Below are 9 single layers with their ionisation energy and electron affinity, as calculated in Quantum ESPRESSO with PBE. Before these calculations, all structures were relaxed with r2SCAN.

| crystal | ionisation energy (eV) | electron affinity (eV) |
|---|---|---|
| Ga3In3Te2Se4 | 5.5 | 4.09 |
| GaInTe2 | 5.3 | 3.85 |
| InTe | 5.4 | 3.93 |
| GeSeS | 5.8 | 5.68 |
| GaIn5Te6 | 5.4 | 3.94 |
| ZrSeS | 6.0 | 5.14 |
| HfS2 | 6.4 | 5.02 |
| SnSeS | 6.2 | 5.19 |
| Ga2InTe3 | 5.3 | 3.82 |

There is a rough trend that the ionisation energy is higher where the electron affinity is larger. GeSeS and HfS2 do not follow this. The electron affinity of GeSeS is larger (5.68 eV versus 5.02 eV), but its ionisation energy of 5.8 eV is lower than the 6.4 eV of HfS2. If we split the table, the 5 crystals that contain indium average 5.4 eV in ionisation energy, and the remaining ones 6.1 eV.